### Films that contain fluorine, calculated electron affinity, ionisation energy and band gap

This table contains 6 films that contain fluorine and their electron affinity, ionisation energy and band gap, each calculated with LDA in CP2K. Structural relaxation preceded these calculations and was carried out with PBE.

| crystal | crystal structure | film | electron affinity (eV) | ionisation energy (eV) | band gap (eV) |
|---|---|---|---|---|---|
| K2MgMnF6(110) | C2/m | 9.3 Å | 1.8 | 4.03 | 2.2 |
| Na4H3F(110) | P4/mmm | 12.0 Å | 1.1 | 4.61 | 3.5 |
| LaOF(110) | half-Heusler | 6.1 Å | 1.2 | 4.73 | 3.5 |
| CsRbGeF6(110) | F-43m | 12.7 Å | 2.8 | 8.36 | 5.6 |
| CaZnF4(001) | I4_1/a | 11.2 Å | 4.0 | 8.69 | 4.7 |
| MgZnF4(100) | P-42_1m | 7.1 Å | 4.9 | 9.29 | 4.3 |

Crystals with a higher ionisation energy tend to have a larger electron affinity. The tendency does not hold for Na4H3F(110) and K2MgMnF6(110). The ionisation energy of Na4H3F(110) is higher, 4.61 eV against 4.03 eV, but its electron affinity, 1.1 eV, is smaller than that of K2MgMnF6(110), 1.8 eV. At 9.29 eV, the ionisation energy of MgZnF4(100) is the highest in the set. That of K2MgMnF6(110), 4.03 eV, is the lowest.